Calculated density of states near the Fermi level, mean nearest-neighbour distance and density for crystals of space group Imm2 that contain carbon

Below you find the density of states near the Fermi level, mean nearest-neighbour distance and density of 6 crystals of space group Imm2 that contain carbon. None of these values were measured. They were calculated with r2SCAN in VASP. One column is different from the others. The mean atomic mass comes from the formula, not from the calculations.

```
crystal    DOS within 0.2 eV of the Fermi level (states/eV per atom)  mean atomic mass (u)  mean nearest-neighbour distance (Å)  density (g/cm³)
Si3C2                                                            0.3                    22                                 1.94             3.03
Si5GeC4                                                          0.1                    26                                 1.94             3.64
Ti2NbCN2                                                         0.3                    38                                 2.13             6.23
Zr2NbCN2                                                         0.3                    53                                 2.25             7.33
Hf2NbCN2                                                         0.3                    82                                 2.23            11.75
ZrTa2W2C5                                                        0.4                    88                                 2.21            13.12
```

Here the two orders agree completely. Each crystal takes the same place when sorted by density as when sorted by mean atomic mass.